For 7 crystals of two elements, PBE calculations in Quantum ESPRESSO 7.5 yield the degree of spin polarisation near the Fermi level, mean nearest-neighbour distance, density of states near the Fermi level and maximum atomic spin moment shown in the table.

```
crystal  structure  degree of spin polarisation (%)  mean nearest-neighbour distance (Å)  DOS within 0.2 eV of the Fermi level (states/eV per atom)  max. spin moment of an atom (μB)
MnGe2       I4/mcm                               18                                 2.55                                                        0.5                               1.9
MnZn3     P6_3/mmc                               23                                 2.67                                                        0.4                               3.2
FeB           Cmcm                               42                                 1.97                                                        0.7                               1.5
FeCo          Imma                               57                                 2.45                                                        0.7                               2.7
Co2Cu       I4/mcm                               71                                 2.25                                                        1.1                               1.8
Ni3Pt         C2/c                               75                                 2.52                                                        1.6                               0.8
Ni3Pd2        Immm                               81                                 2.50                                                        1.6                               0.8
```

A higher degree of spin polarisation near the Fermi level usually goes with a higher density of states near the Fermi level in this set. The trend fails for MnZn3 against MnGe2: MnZn3 leads in degree of spin polarisation near the Fermi level (23 % against 18 %), but its density of states near the Fermi level is lower (0.4 states/eV per atom against 0.5 states/eV per atom).